Here you will find calculated values of the gap between filled and empty levels and maximum atomic spin moment for 9 oxygen interstitials. The calculations were done with PBEsol in VASP.

| crystal | crystal structure | defect | gap between filled and empty levels (eV) | max. spin moment of an atom (μB) |
|---|---|---|---|---|
| MnO | R-3m | O interstitial, cell of 29 atoms | 0.247 | 4.3 |
| CuCrO2 | C2/m | O interstitial, cell of 33 atoms | 0.000 | 2.7 |
| MgCo4O8 | R3m | O interstitial, cell of 27 atoms | 0.000 | 2.7 |
| Sr2MnO4 | I4/mmm | O interstitial, cell of 29 atoms | 0.395 | 2.5 |
| BaMnO3 | cubic perovskite | O interstitial, cell of 41 atoms | 0.083 | 2.4 |
| NiF2 | rutile | O interstitial, cell of 25 atoms | 1.001 | 1.6 |
| CdNiO2 | R-3m | O interstitial, cell of 33 atoms | 0.000 | 1.5 |
| GaAgO2 | R-3m | O interstitial, cell of 29 atoms | 0.109 | 0.6 |
| Ba2ZnN2 | I4/mmm | O interstitial, cell of 26 atoms | 0.000 | 0.2 |

The maximum atomic spin moment does not follow the gap between filled and empty levels in any clear way here.